Point defects in crystals that contain boron compared by density of states near the Fermi level and defect formation energy

The following table brings together 9 point defects in crystals that contain boron, with density of states near the Fermi level and defect formation energy for each, as calculated with PBEsol in the program SIESTA.

| crystal | crystal structure | defect | DOS within 0.4 eV of the Fermi level (states/eV per atom) | defect formation energy (eV) |
|---|---|---|---|---|
| AlB2PN2 | Imm2 | N vacancy (next to 4 B), cell of 29 atoms | 0.208 | 4.8 |
| HfTiBN | R3m | Ti vacancy, cell of 27 atoms | 0.300 | 4.9 |
| WB2 | P6_3/mmc | B interstitial, cell of 49 atoms | 0.272 | 3.0 |
| Ga2InB2Sb5 | R3m | Cu interstitial, cell of 31 atoms | 0.197 | 1.6 |
| AlBAsN | Cm | Al vacancy, cell of 35 atoms | 0.147 | -0.5 |
| Sc2BC2 | I4/mmm | B vacancy, −0.75% biaxial strain in the (001) plane, cell of 24 atoms | 0.363 | 3.9 |
| WMoB | P3m1 | W-on-Mo antisite, cell of 27 atoms | 0.393 | 0.0 |
| CrWB8 | C2/m | O interstitial, cell of 31 atoms | 0.147 | 1.5 |
| Fe6Ge2B | P-62m | Fe vacancy (13-fold site), cell of 26 atoms | 0.657 | 1.0 |

At one end of the range stands the Ti vacancy in HfTiBN, whose defect formation energy of 4.9 eV is the highest here. At the other end is the Al vacancy in AlBAsN, with -0.5 eV. Comparing the density of states near the Fermi level with the defect formation energy reveals no obvious pattern among these crystals. The defects considered here are neutral, and their energies refer to atoms exchanged with the pure elements.